### Grüneisen parameter, linear thermal expansion coefficient at 300 K and elastic constant C12 calculated for crystals of the Cu3Au type

PET-OMAD-S calculations with UPET were performed for 9 crystals of the Cu3Au type, and the resulting Grüneisen parameter, linear thermal expansion coefficient at 300 K and elastic constant C12 are given in the table.

```
crystal  Grüneisen parameter at 300 K  linear thermal expansion at 300 K (×10⁻⁶/K)  C12 (GPa)
NiMo3                           3.377                                         12.3        246
VIr3                            2.430                                          7.2        221
TiIr3                           2.470                                          7.8        209
Cu3Pt                           2.360                                         13.6        164
InCu3                           2.235                                         18.8        104
NbZn3                           2.087                                         14.0         98
HfZn3                           0.811                                          9.1         56
LaBi3                           2.795                                         24.6         48
CaTl3                           2.226                                         30.3         30
```

With 246 GPa, the elastic constant C12 of NiMo3 is the highest in the set. The lowest elastic constant C12, 30 GPa, is calculated for CaTl3. A higher elastic constant C12 is generally accompanied by a smaller linear thermal expansion coefficient at 300 K, although the trend is not strict. An exception is provided by NiMo3 and TiIr3: NiMo3 has the higher elastic constant C12 (246 GPa against 209 GPa), yet its linear thermal expansion coefficient at 300 K is larger (12.3 ×10⁻⁶/K against 7.8 ×10⁻⁶/K).